# Table of density of states near the Fermi level and work function for films with (10-10) faces

This table holds calculated density of states near the Fermi level and work function for 10 films with (10-10) faces. I ran the calculations in SIESTA 5.4.2 at the PBE level. I had relaxed the crystal structures with LDA before these calculations.

| crystal | crystal structure | film | DOS within 0.2 eV of the Fermi level (states/eV per atom) | work function (eV) |
|---|---|---|---|---|
| NbSiC2(10-10) | P6_3mc | 8.2 Å | 0.252 | 3.52 |
| TiMoN2(10-10) | P-3m1 | 4.9 Å | 0.515 | 3.93 |
| RbC8(10-10) | P6/mmm | 17.1 Å | 0.399 | 2.54 |
| TaGeC2(10-10) | P6_3mc | 8.4 Å | 0.301 | 4.08 |
| TiO(10-10) | P-62m | 11.4 Å | 0.565 | 3.08 |
| Sc2VN3(10-10) | P-3m1 | 10.5 Å | 0.383 | 2.55 |
| NbMnGe(10-10) | P-62m | 5.5 Å | 0.860 | 3.82 |
| ZrTiN2(10-10) | R-3m | 4.5 Å | 0.473 | 3.45 |
| CuSn(10-10) | NiAs type | 14.1 Å | 0.413 | 4.18 |
| Ba2TiNbS6(10-10) | P-3m1 | 5.8 Å | 0.112 | 3.37 |

The density of states near the Fermi level ranges from 0.112 states/eV per atom for Ba2TiNbS6(10-10) to 0.860 states/eV per atom for NbMnGe(10-10). Knowing the density of states near the Fermi level of a crystal in this table tells little about its work function.